## Tantalum-doped crystals that contain germanium: calculated gap between filled and empty levels, change in volume per atom and substitution energy

We report the gap between filled and empty levels, change in volume per atom and substitution energy of 7 tantalum-doped crystals that contain germanium. Each value was calculated with r2SCAN, as implemented in the unnamed code.

```
crystal     crystal structure                      defect  gap between filled and empty levels (eV)  change in volume (%)  substitution energy (eV)
Ge2SnO6                    C2  Ta-doped, cell of 36 atoms                                       0.0                 2.459                      -3.3
CaTiGeO5                 C2/c  Ta-doped, cell of 32 atoms                                       0.1                 1.429                       1.2
Ge                    diamond  Ta-doped, cell of 32 atoms                                       0.0                 1.165                       3.3
CdGeP2                  I-42d  Ta-doped, cell of 32 atoms                                       0.2                 0.973                       0.2
MgGeAs2                 I-42d  Ta-doped, cell of 32 atoms                                       0.3                 0.903                       0.7
ZrHfSiGeO8                I-4  Ta-doped, cell of 48 atoms                                       1.1                -0.608                       3.6
ThGeO4               I4_1/amd  Ta-doped, cell of 36 atoms                                       0.6                -3.160                       6.3
```

A larger gap between filled and empty levels is, in most cases, accompanied by a smaller change in volume per atom. Ta-doped CaTiGeO5 departs from this trend. Its gap between filled and empty levels is larger than that of Ta-doped Ge (0.1 eV against 0.0 eV), yet its change in volume per atom is larger (1.429 % against 1.165 %).

The defects are neutral, and their energies refer to atoms exchanged with the pure elements.